**Crystals of space group P3_121: density and lattice parameter a**

Given: the density and lattice parameter a of 8 crystals of space group P3_121, as calculated with SevenNet-l3i5 in SevenNet. The mean atomic mass follows directly from the formula and is not a calculated value.

| crystal | density (g/cm³) | mean atomic mass (u) | a (Å) |
|---|---|---|---|
| HgTe | 8.2 | 164.1 | 4.6901 |
| Te | 6.0 | 127.6 | 4.5517 |
| GaAsO4 | 3.9 | 34.8 | 5.1128 |
| BeBr2 | 3.5 | 56.3 | 6.2872 |
| GaPO4 | 3.4 | 27.4 | 5.0101 |
| AlPO4 | 2.4 | 20.3 | 5.0633 |
| BeF2 | 2.3 | 15.7 | 4.7858 |
| BeH2 | 0.8 | 3.7 | 4.1542 |

Of these, BeBr2 has the largest lattice parameter a (6.2872 Å) and BeH2 the smallest lattice parameter a (4.1542 Å). Across this table, lattice parameter a and mean atomic mass vary without a clear connection.